# Effective hole mass and minimum direct gap of single layers from calculation

Below are the calculated effective hole mass and minimum direct gap of 8 single layers. All values come from GLLB-SC calculations in GPAW. The structures used here had been relaxed with r2SCAN+rVV10 in a previous step.

| crystal | hole mass (mₑ) | minimum direct gap (eV) |
|---|---|---|
| BN | 0.8 | 7.928 |
| PbO | 1.9 | 5.146 |
| GeO | 8.6 | 4.640 |
| SnO | 1.1 | 4.573 |
| MoO3 | 1.4 | 4.253 |
| SnPS3 | 0.5 | 3.155 |
| MoTe2 | 0.6 | 1.546 |
| WTe2 | 0.4 | 1.478 |

Crystals with a larger minimum direct gap mostly have a larger effective hole mass as well. BN and GeO run against this tendency. The minimum direct gap is 7.928 eV for BN and 4.640 eV for GeO, but the effective hole mass of BN, 0.8 mₑ, is smaller than that of GeO, 8.6 mₑ. The largest effective hole mass belongs to GeO (8.6 mₑ). The smallest belongs to WTe2 (0.4 mₑ). With nearly equal minimum direct gap, 4.640 eV for GeO and 4.573 eV for SnO, the two crystals still differ clearly in effective hole mass, 8.6 mₑ compared with 1.1 mₑ. A mean effective hole mass of 3.2 mₑ is found for the 4 crystals that contain oxygen, against 0.6 mₑ for the remaining ones.